Each row gives one of 8 point defects in crystals that contain silicon. The columns hold the gap between filled and empty levels and maximum shift of a host atom, as calculated with PBE in VASP 6.6.1.

```
crystal    crystal structure                                             defect  gap between filled and empty levels (eV)  max. shift of a host atom (Å)
Si2Ge                   C2/m                  Cu interstitial, cell of 37 atoms                                       0.0                           0.07
ZrHfSi2O8              I-4m2  Hf-on-Si antisite (site 2 of 2), cell of 36 atoms                                       4.7                           0.25
Si3N4                   P31c          N vacancy (site 3 of 4), cell of 27 atoms                                       0.0                           0.22
Si2GeN4                   Pm          N vacancy (site 2 of 8), cell of 27 atoms                                       0.0                           0.39
SiC                   P6_3mc                   H interstitial, cell of 49 atoms                                       0.0                           0.15
SiGe7                   P3m1  Si-on-Ge antisite (site 5 of 7), cell of 32 atoms                                       0.0                           0.05
Mg8SiGe3               Pm-3m                Si-on-Ge antisite, cell of 24 atoms                                       0.1                           0.01
Si                  P6_3/mmc                  Cu interstitial, cell of 37 atoms                                       0.0                           0.03
```

The N vacancy in Si2GeN4 has the largest maximum shift of a host atom in the table, at 0.39 Å. The Si-on-Ge antisite in Mg8SiGe3 has the smallest, at 0.01 Å. The maximum shift of a host atom and the gap between filled and empty levels show no clear relation in this table.